### Table of mean nearest-neighbour distance and maximum atomic spin moment: crystals of space group R3m

For this sheet I ran PBEsol calculations in VASP 6.6.1 on 10 crystals of space group R3m. The table gives the resulting mean nearest-neighbour distance and maximum atomic spin moment. The mean atomic mass is not a result of my calculations. It follows directly from the formula.

| crystal | mean atomic mass (u) | mean nearest-neighbour distance (Å) | max. spin moment of an atom (μB) |
|---|---|---|---|
| LiMn3Fe2O8 | 29.4 | 1.908 | 3.403 |
| ScGaCuO4 | 34.6 | 1.959 | 0.513 |
| ZrRuPb2O6 | 70.3 | 2.103 | 1.362 |
| MnHgS2 | 79.9 | 2.415 | 4.260 |
| Fe2AsI | 78.4 | 2.437 | 2.208 |
| CaMnS2 | 39.8 | 2.446 | 4.271 |
| ZnCoTe2 | 94.9 | 2.503 | 1.262 |
| KTiPCl | 38.3 | 2.668 | 0.754 |
| MnInBr3 | 81.9 | 2.710 | 4.399 |
| MnCdTe2 | 105.6 | 2.722 | 4.263 |

In most cases, the crystal with the higher mean atomic mass also has the larger mean nearest-neighbour distance. Not every pair follows this. For MnHgS2 the mean atomic mass is 79.9 u and for KTiPCl it is 38.3 u, so MnHgS2 has the higher mean atomic mass, yet the mean nearest-neighbour distance of MnHgS2, 2.415 Å, is smaller than that of KTiPCl, 2.668 Å. In this table MnCdTe2 has the largest mean nearest-neighbour distance, 2.722 Å, and LiMn3Fe2O8 the smallest, 1.908 Å.